## Density and mean nearest-neighbour distance for a set of crystals of four elements

We calculated the density and mean nearest-neighbour distance of 15 crystals of four elements with SevenNet-l3i5, using SevenNet 0.13.0. The results are collected in the table. The mean atomic mass column needs no calculation, since it follows from the formula alone.

\begin{tabular}{lrrr}
\hline
crystal & mean atomic mass (u) & density (g/cm³) & mean nearest-neighbour distance (Å) \\
\hline
Si3GeSn2N8 (Pm) & 36.17 & 4.6 & 1.8046 \\
LuNbGe2O8 (I-4m2) & 45.09 & 6.2 & 1.8305 \\
Ti3SiCN3 (P4mm) & 28.21 & 5.0 & 1.9813 \\
Li3Zn2SbO6 (C2/m) & 30.78 & 5.1 & 2.0780 \\
KYMn2O6 (P-6m2) & 33.39 & 4.5 & 2.0788 \\
HfTi4CrN6 (P3m1) & 42.17 & 7.1 & 2.1186 \\
Hf2Ti2VN5 (Imm2) & 57.37 & 9.2 & 2.1437 \\
YScAlN3 (P3m1) & 33.81 & 4.9 & 2.2107 \\
BaSrPb2O6 (Imm2) & 73.53 & 7.6 & 2.2841 \\
Li2MnCoP2 (P-4m2) & 31.62 & 3.9 & 2.3705 \\
TiCoSi3Ge (C2) & 43.95 & 5.4 & 2.5038 \\
InPd6BBi (P-6) & 108.13 & 11.1 & 2.5310 \\
TiVSi2Ge2 (P2) & 50.04 & 5.8 & 2.5334 \\
W3MoSi7Ge (Cm) & 76.39 & 9.1 & 2.6193 \\
MgZnHgSe3 (P3m1) & 87.86 & 6.7 & 2.7494 \\
\hline
\end{tabular}

The mean nearest-neighbour distance ranges from 1.8046 Å for Si3GeSn2N8 to 2.7494 Å for MgZnHgSe3. Crystals with a higher mean atomic mass mostly have a larger mean nearest-neighbour distance as well. Compare LuNbGe2O8 with Li2MnCoP2. The mean atomic mass of LuNbGe2O8 is higher (45.09 u against 31.62 u), while its mean nearest-neighbour distance is smaller (1.8305 Å against 2.3705 Å), contrary to the tendency.